## Bulk modulus and elastic constant C13 across crystals of space group R3m

This brief covers 14 crystals of space group R3m. Their bulk modulus and elastic constant C13, as listed in the table, were calculated with PBEsol+D3 in SIESTA.

| crystal | bulk modulus (GPa) | C13 (GPa) |
|---|---|---|
| In2TeSe | 32.0 | 20 |
| Al2TeSe | 32.2 | 15 |
| ZnSnSe2 | 39.1 | 23 |
| MgCdTe2 | 41.5 | 30 |
| ZnCdTe2 | 51.9 | 37 |
| BiSbSe3 | 52.2 | 37 |
| MgCdSe2 | 53.3 | 39 |
| MgZnSe2 | 58.6 | 41 |
| MgCdS2 | 62.4 | 46 |
| ZnCdSe2 | 63.4 | 48 |
| AgBiPCl | 64.5 | 55 |
| ZnCd3SeS3 | 77.2 | 61 |
| CdZnS2 | 77.2 | 57 |
| SiSnC2 | 167.1 | 63 |

Crystals with a higher elastic constant C13 tend to have a higher bulk modulus as well. The tendency does not hold for In2TeSe and Al2TeSe. Although In2TeSe has a higher elastic constant C13 (20 GPa, against 15 GPa for Al2TeSe), its bulk modulus of 32.0 GPa is lower than the 32.2 GPa of Al2TeSe. In terms of elastic constant C13, SiSnC2 (63 GPa) and Al2TeSe (15 GPa) mark the two ends of the range. For the 4 crystals that contain tellurium, the elastic constant C13 averages 26 GPa. The remaining crystals average 47 GPa. The elastic constant C13 decreases monotonically along the series MgCdS2 46 GPa, MgCdSe2 39 GPa, MgCdTe2 30 GPa, in which only one element changes down its group.